# Results for crystals that contain sulfur: density of states near the Fermi level, mean nearest-neighbour distance, density and net spin moment per atom

In the table I have put together the density of states near the Fermi level, mean nearest-neighbour distance, density and net spin moment per atom of 10 crystals that contain sulfur. I calculated every value myself in SIESTA 5.4.2 at the LDA level.

```
crystal    structure  DOS within 0.2 eV of the Fermi level (states/eV per atom)  mean nearest-neighbour distance (Å)  density (g/cm³)  net moment per atom (μB)
NbReSe3S        P3m1                                                      0.769                                 2.50             7.83                       0.0
NbReS4         P-6m2                                                      0.744                                 2.41             6.54                       0.0
ReMoSeS3        P3m1                                                      0.597                                 2.41             7.25                       0.0
TiReTe2S2      P-6m2                                                      0.829                                 2.57             7.71                       0.0
ZrReTe2S2      P-6m2                                                      0.882                                 2.63             7.57                       0.0
VPt2S6          C2/m                                                      0.432                                 2.36             6.99                       0.1
Mn2TlS2       I4/mmm                                                      0.855                                 2.39             7.48                       0.2
MnS           P4/nmm                                                      0.852                                 2.21             4.66                       0.5
MnCu2SnS4      I-42m                                                      0.294                                 2.28             4.68                       0.6
CrCdS2           R3m                                                      0.497                                 2.37             4.43                       1.0
```

- When I compared the net spin moment per atom with the mean nearest-neighbour distance, a larger net spin moment per atom was most of the time linked to a smaller mean nearest-neighbour distance.
- An example that breaks the pattern is CrCdS2 compared with MnS. Its net spin moment per atom (1.0 μB) is larger than that of MnS (0.5 μB), and still its mean nearest-neighbour distance (2.37 Å) is larger than the 2.21 Å of MnS.
- The mean net spin moment per atom is 0.0 μB among the 5 crystals that contain rhenium and 0.5 μB among those that do not.